Values of substitution energy and gap between filled and empty levels for 11 mercury-doped crystals that contain selenium are given below. They were computed with VASP using r2SCAN.

```json
[
  {"crystal": "Mg5Te3Se2", "crystal structure": "R-3m", "defect": "Hg-doped, cell of 30 atoms", "substitution energy (eV)": 2.6, "gap between filled and empty levels (eV)": 0.37},
  {"crystal": "AlCdAsSe", "crystal structure": "R3m", "defect": "Hg-doped, cell of 28 atoms", "substitution energy (eV)": 2.4, "gap between filled and empty levels (eV)": 0.00},
  {"crystal": "NaInSe2", "crystal structure": "R-3m", "defect": "Hg-doped, cell of 28 atoms", "substitution energy (eV)": 2.4, "gap between filled and empty levels (eV)": 0.00},
  {"crystal": "Ga2Se3", "crystal structure": "Cc", "defect": "Hg-doped, cell of 50 atoms", "substitution energy (eV)": 1.9, "gap between filled and empty levels (eV)": 0.04},
  {"crystal": "InAgSe2", "crystal structure": "I-42d", "defect": "Hg-doped, cell of 40 atoms", "substitution energy (eV)": 1.8, "gap between filled and empty levels (eV)": 0.00},
  {"crystal": "Ga3InSe4", "crystal structure": "–", "defect": "Hg-doped, sheet, cell of 32 atoms", "substitution energy (eV)": 1.7, "gap between filled and empty levels (eV)": 0.20},
  {"crystal": "ZnCd3Se4", "crystal structure": "P-43m", "defect": "Hg-doped, cell of 32 atoms", "substitution energy (eV)": 1.2, "gap between filled and empty levels (eV)": 0.99},
  {"crystal": "CdSe", "crystal structure": "zinc blende", "defect": "Hg-doped, cell of 32 atoms", "substitution energy (eV)": 1.1, "gap between filled and empty levels (eV)": 0.90},
  {"crystal": "Ga3AgAs2Se2", "crystal structure": "P-4m2", "defect": "Hg-doped, cell of 32 atoms", "substitution energy (eV)": 0.9, "gap between filled and empty levels (eV)": 0.00},
  {"crystal": "Zn4CdTe4Se", "crystal structure": "Imm2", "defect": "Hg-doped, cell of 50 atoms", "substitution energy (eV)": 0.9, "gap between filled and empty levels (eV)": 1.42},
  {"crystal": "Ag3AsSe4", "crystal structure": "I-42m", "defect": "Hg-doped, cell of 32 atoms", "substitution energy (eV)": 0.2, "gap between filled and empty levels (eV)": 0.00}
]
```

The values of substitution energy give no clear indication of gap between filled and empty levels here. For the 4 entries that contain cadmium, the mean gap between filled and empty levels is 0.83 eV. It is 0.09 eV for all other entries. All defects are neutral, and defect energies are given relative to the pure elements as the source and sink of atoms.